## Crystals of space group C2/m, with calculated volume per atom and density

Calculations with PBEsol+D4 in VASP 6.6.1 gave the volume per atom and density of the 6 crystals of space group C2/m listed here. The mean atomic mass listed for each crystal followed from its formula and was not computed.

\begin{tabular}{lrrr}
\hline
crystal & volume per atom (Å³) & mean atomic mass (u) & density (g/cm³) \\
\hline
I & 35.3 & 126.9 & 5.97 \\
CrBr2 & 24.7 & 70.6 & 4.75 \\
PdBi2 & 24.1 & 174.8 & 12.04 \\
Te & 30.3 & 127.6 & 6.99 \\
C & 9.2 & 12.0 & 2.18 \\
TiO2 & 11.7 & 26.6 & 3.77 \\
\hline
\end{tabular}

The order of the crystals by density was the same as their order by mean atomic mass, with no exception. The density ranged from 2.18 g/cm³ for C to 12.04 g/cm³ for PdBi2.